We calculated the volume per atom and density of 14 crystals of two elements with SevenNet-l3i5 as implemented in SevenNet 0.13.0, and the table that follows reports the values obtained. No calculation was needed for the mean atomic mass, which is obtained directly from the chemical formula.

```
crystal,structure,volume per atom (Å³),mean atomic mass (u),density (g/cm³)
SiGe13,R3m,23.46,69,4.915
BaS,NiAs type,33.31,85,4.223
GeSn3,P-4m2,32.59,107,5.462
Ta5Si3,I4/mcm,16.07,124,12.776
CuSe,zinc blende,20.64,71,5.732
MgSi,P-1,18.91,26,2.300
Ta2Co,I4/mcm,15.59,140,14.944
TaMo3,Cmmm,16.40,117,11.869
MgAl2,P-3m1,18.56,26,2.335
YS,rock salt,21.26,60,4.724
Ce2O3,P-3m1,15.43,66,7.065
CuPt,P4/mmm,13.77,129,15.593
TeO2,P2_12_12_1,16.76,53,5.270
Co5Ru,Amm2,11.49,66,9.535
```

Of all the crystals listed, BaS shows the largest volume per atom (33.31 Å³) and Co5Ru the smallest (11.49 Å³). Crystals with a larger volume per atom tend to have a lower density, although the trend is not strict. An exception to the trend appears when GeSn3 is compared with MgAl2. The volume per atom of GeSn3, 32.59 Å³, is larger than that of MgAl2, 18.56 Å³, and still its density is higher, 5.462 g/cm³ against 2.335 g/cm³. The higher density of GeSn3 compared with MgAl2 comes despite its larger volume per atom. It follows from the mean atomic mass, which is 107 u for GeSn3 and only 26 u for MgAl2, and since density is mass over volume per atom, this is the whole explanation. Another exception is found when SiGe13 is compared with MgSi. With 23.46 Å³ against 18.91 Å³, SiGe13 has the larger volume per atom of the two, yet its density is higher, namely 4.915 g/cm³ as opposed to 2.300 g/cm³ for MgSi. For SiGe13, the volume per atom is larger than for MgSi, yet the density is higher. The reason lies in the mean atomic mass: 69 u for SiGe13 against 26 u for MgSi. Because density is this mass divided by the volume per atom, the heavier atoms decide the comparison. With volume per atom values of 15.59 Å³ and 15.43 Å³, Ta2Co and Ce2O3 are nearly equal in this respect, while their density values, 14.944 g/cm³ and 7.065 g/cm³, are clearly apart.